Here you find calculated outward shift of the neighbours, maximum shift of a host atom and defect formation energy for 12 oxygen vacancies. The method is PBE, and the program is VASP.

<table>
<tr><th>crystal</th><th>crystal structure</th><th>defect</th><th>mean outward shift of neighbours (Å)</th><th>max. shift of a host atom (Å)</th><th>defect formation energy (eV)</th></tr>
<tr><td>K2TaNbO6</td><td>P4mm</td><td>O vacancy (next to 2 Ta), cell of 29 atoms</td><td>0.133</td><td>0.167</td><td>5.86</td></tr>
<tr><td>Ba2LaNbO6</td><td>C2/m</td><td>O vacancy (3-fold site), cell of 29 atoms</td><td>0.111</td><td>0.112</td><td>6.14</td></tr>
<tr><td>Li2TaNbO6</td><td>R3</td><td>O vacancy (site 2 of 2), cell of 39 atoms</td><td>0.061</td><td>0.144</td><td>6.13</td></tr>
<tr><td>NaGdO2</td><td>I4_1/amd</td><td>O vacancy, cell of 31 atoms</td><td>0.035</td><td>0.135</td><td>6.25</td></tr>
<tr><td>ZrHfO4</td><td>Cmmm</td><td>O vacancy (next to 2 Hf and 1 Zr), cell of 23 atoms</td><td>-0.014</td><td>0.084</td><td>6.84</td></tr>
<tr><td>Ga4GeO8</td><td>C2/m</td><td>O vacancy (next to 2 Ga and 1 Ge), cell of 25 atoms</td><td>-0.018</td><td>0.188</td><td>4.36</td></tr>
<tr><td>Si3GeO8</td><td>C2/m</td><td>O vacancy (site 1 of 3), cell of 35 atoms</td><td>-0.037</td><td>0.267</td><td>4.94</td></tr>
<tr><td>Mg2ZnCdO4</td><td>P3m1</td><td>O vacancy (next to 3 Cd and 1 Mg), cell of 31 atoms</td><td>-0.039</td><td>0.638</td><td>2.08</td></tr>
<tr><td>MgZnO2</td><td>R3m</td><td>O vacancy (next to 3 Mg and 1 Zn), cell of 27 atoms</td><td>-0.047</td><td>0.291</td><td>5.29</td></tr>
<tr><td>Ba2ZnHgO4</td><td>P4/mmm</td><td>O vacancy (5-fold site), +2% biaxial strain in the (001) plane, cell of 31 atoms</td><td>-0.101</td><td>0.356</td><td>1.65</td></tr>
<tr><td>Ir3WO8</td><td>Cmmm</td><td>O vacancy (site 3 of 3), cell of 23 atoms</td><td>-0.103</td><td>0.128</td><td>3.87</td></tr>
<tr><td>HfSnO4</td><td>F-43m</td><td>O vacancy, cell of 23 atoms</td><td>-0.270</td><td>0.404</td><td>3.59</td></tr>
</table>

Compare the defect formation energy and maximum shift of a host atom columns. Mostly, where the defect formation energy is higher, the maximum shift of a host atom is smaller. Not all crystals follow it. The O vacancy in K2TaNbO6 has a higher defect formation energy than the O vacancy in Ir3WO8, 5.86 eV versus 3.87 eV. Its maximum shift of a host atom, however, is larger: 0.167 Å versus 0.128 Å. The O vacancy in ZrHfO4 has the smallest maximum shift of a host atom of all entries. The O vacancy in Mg2ZnCdO4 has the largest maximum shift of a host atom. Each defect is neutral. Its energy counts atoms that are exchanged with the pure elements.